**Calculated band gap, ionisation energy and electron affinity for films that contain indium**

This table reports calculated band gap, ionisation energy and electron affinity for 9 films that contain indium. The calculations used HSEsol in VASP 6.6.1. The calculations used structures previously relaxed with PBEsol.

| crystal | crystal structure | film | band gap (eV) | ionisation energy (eV) | electron affinity (eV) |
|---|---|---|---|---|---|
| GaInSb2(11-20) | P3m1 | 4.5 Å | 1.86 | 5.511 | 3.655 |
| InAs(110) | – | 9 Å, As at the surface | 1.48 | 5.351 | 3.871 |
| InN(10-10) | wurtzite | 12.3 Å | 0.88 | 5.779 | 4.896 |
| AlIn2AsP2(11-20) | P3m1 | 6.1 Å | 1.09 | 5.739 | 4.646 |
| In3As2P(110) | C222_1 | 11.4 Å | 1.50 | 5.351 | 3.848 |
| AlInSbAs(11-20) | R3m | 6.5 Å | 0.72 | 5.373 | 4.655 |
| In3BiSb2(10-10) | – | 12 Å, Bi at the surface | 0.92 | 4.462 | 3.537 |
| InCuSe2(110) | I-42d | 8.2 Å | 1.53 | 5.757 | 4.222 |
| VInC2(11-20) | R3m | 8.5 Å | 0.83 | 4.496 | 3.666 |

For the majority of entries, a higher ionisation energy is accompanied by a larger electron affinity. GaInSb2(11-20) and InAs(110) depart from this tendency. GaInSb2(11-20) has the higher ionisation energy (5.511 eV against 5.351 eV), yet its electron affinity (3.655 eV) is smaller than that of InAs(110) (3.871 eV). The ionisation energy ranges from 4.462 eV for In3BiSb2(10-10) to 5.779 eV for InN(10-10). Although the ionisation energy of InAs(110) (5.351 eV) is close to that of AlInSbAs(11-20) (5.373 eV), the electron affinity is 3.871 eV for InAs(110) and 4.655 eV for AlInSbAs(11-20).